**Crystals that contain zirconium, calculated minimum direct gaps**

For 14 crystals that contain zirconium, minimum direct gaps were calculated with PBE using GPAW and are tabulated below. The formula alone gives the mean atomic mass. It is not a calculated result.

| crystal | structure | mean atomic mass (u) | minimum direct gap (eV) |
|---|---|---|---|
| ZrSiO4 | I4_1/amd | 31 | 4.8 |
| ZrHfSi2O8 | Pm | 38 | 4.3 |
| ZrSiO4 | I4_1/a | 31 | 4.3 |
| Zr3HfO8 | P-42m | 48 | 4.2 |
| ZrHfGe2O8 | Pm | 45 | 4.0 |
| ZrHf2SnO8 | P-42m | 58 | 3.9 |
| Zr2HfO6 | Immm | 51 | 3.6 |
| Ba3ZrTi2O9 | Amm2 | 50 | 3.1 |
| ZrHf2Pb3O9 | Cmm2 | 81 | 2.5 |
| ZrSe2 | I-42d | 83 | 2.0 |
| ZrSn2Pb3O9 | Pmm2 | 73 | 1.8 |
| ZrPbSe3 | P4mm | 107 | 1.2 |
| ZrHf2GeO8 | Pmm2 | 54 | 1.0 |
| Zr2Fe2AsI | R3m | 83 | 0.6 |

A higher mean atomic mass tends to go with a smaller minimum direct gap, with some exceptions. ZrHf2Pb3O9 is an exception: its mean atomic mass is higher than that of ZrHf2GeO8 (81 u against 54 u), yet its minimum direct gap is larger (2.5 eV against 1.0 eV). Likewise, ZrHf2SnO8 has a higher mean atomic mass than Ba3ZrTi2O9 (58 u against 50 u), and its minimum direct gap (3.9 eV) is nonetheless larger than that of Ba3ZrTi2O9 (3.1 eV). The minimum direct gap ranges from 0.6 eV for Zr2Fe2AsI to 4.8 eV for ZrSiO4 (I4_1/amd). For the 11 crystals that contain oxygen, the minimum direct gap averages 3.4 eV. The remaining crystals average 1.3 eV.